Here are the ionisation energy and band gap I calculated for 7 films with (010) faces, using PBE+D3(BJ) as implemented in CP2K 2026.2. For the structures, I took the ones previously relaxed with PBEsol.

```
crystal         crystal structure    film  ionisation energy (eV)  band gap (eV)
MgCd3O4(010)                 Amm2  13.0 Å                     5.5           0.60
AlGaInP3(010)                Imm2   5.9 Å                     5.3           0.41
Al2GaInN4(010)                 Cm   6.4 Å                     5.6           1.67
AgBi2S3Br(010)             P2_1/m   8.0 Å                     5.2           0.86
GaAlN2(010)                Pmc2_1   5.4 Å                     5.8           2.36
AlGaS3(010)                    Cm   7.2 Å                     5.4           1.39
Cd2SnO4(010)                 Pbam   5.0 Å                     5.6           0.92
```

The largest band gap belongs to GaAlN2(010) and the smallest band gap belongs to AlGaInP3(010), with values of 2.36 eV and 0.41 eV. The ionisation energy and the band gap broadly go together here, so that a higher ionisation energy usually comes with a larger band gap. Not every pair fits, though. MgCd3O4(010) has an ionisation energy of 5.5 eV and AgBi2S3Br(010) one of 5.2 eV, so MgCd3O4(010) is the one with the higher ionisation energy, and still its band gap of 0.60 eV is smaller than the 0.86 eV of AgBi2S3Br(010). Among the crystals that contain gallium, of which there are 4, the mean band gap comes to 1.46 eV. The other crystals have a mean of 0.79 eV.